Crystals of space group P4/mmm: mean nearest-neighbour distance and density

Calculations with PET-MAD-S 1.6, run in UPET, supply the mean nearest-neighbour distance and density of the 9 crystals of space group P4/mmm in the table.

\begin{tabular}{lrr}
\hline
crystal & mean nearest-neighbour distance (Å) & density (g/cm³) \\
\hline
ZrNbPb2O6 & 2.201 & 8.3 \\
HfWC2 & 2.227 & 14.4 \\
Ba2ZrSnO6 & 2.246 & 6.7 \\
BaZr2PbO6 & 2.256 & 7.1 \\
Hf5Nb3C8 & 2.260 & 11.0 \\
ScAs2S4I & 2.535 & 3.4 \\
WMo & 2.741 & 14.6 \\
AlAg & 2.834 & 6.8 \\
ThSc & 3.409 & 8.0 \\
\hline
\end{tabular}

In this set, the mean nearest-neighbour distance does not follow the density in any recognizable way. Of all entries, ThSc shows the largest mean nearest-neighbour distance (3.409 Å), while ZrNbPb2O6 shows the smallest (2.201 Å).